## Computed mean nearest-neighbour distance and effective hole mass for crystals that contain vanadium

I ran PBE calculations in SIESTA 5.4.2 for 12 crystals that contain vanadium, and the table below gives the mean nearest-neighbour distance and effective hole mass that came out of them. Unlike the other columns, the mean atomic mass was not calculated but simply taken from the formula.

| crystal | structure | mean atomic mass (u) | mean nearest-neighbour distance (Å) | hole mass (mₑ) |
|---|---|---|---|---|
| Na4VSbAs4 | I222 | 56.4 | 2.663 | 1.5 |
| ZrVCl6 | Fm-3m | 44.4 | 2.449 | 3.0 |
| VCoSi | half-Heusler | 46.0 | 2.349 | 0.7 |
| VAg3O4 | C2/c | 54.8 | 1.935 | 1.3 |
| VGaO4 | Cmmm | 30.8 | 1.898 | 1.9 |
| NaMgVO4 | Cmcm | 23.2 | 1.845 | 2.5 |
| Ta2NbVO10 | Pm | 47.6 | 1.826 | 2.4 |
| Ta2NbVO10 | Amm2 | 47.6 | 1.821 | 2.7 |
| TaVAl2O8 | Cm | 34.5 | 1.817 | 3.3 |
| NbVO5 | Cm | 32.0 | 1.776 | 2.2 |
| MgV2O6 | C2/m | 24.7 | 1.754 | 4.0 |
| V2O5 | Pmmn | 26.0 | 1.703 | 3.3 |

The mean nearest-neighbour distance tends to move opposite to the effective hole mass, in the sense that crystals whose effective hole mass is larger mostly have a smaller mean nearest-neighbour distance. ZrVCl6 and NbVO5 go against the trend. With an effective hole mass of 3.0 mₑ, ZrVCl6 lies above NbVO5 at 2.2 mₑ, while its mean nearest-neighbour distance is larger, at 2.449 Å against 1.776 Å. A further case is Na4VSbAs4 set against VCoSi. Even though the effective hole mass of Na4VSbAs4 (1.5 mₑ) is larger than that of VCoSi (0.7 mₑ), its mean nearest-neighbour distance is larger, at 2.663 Å compared with 2.349 Å for VCoSi.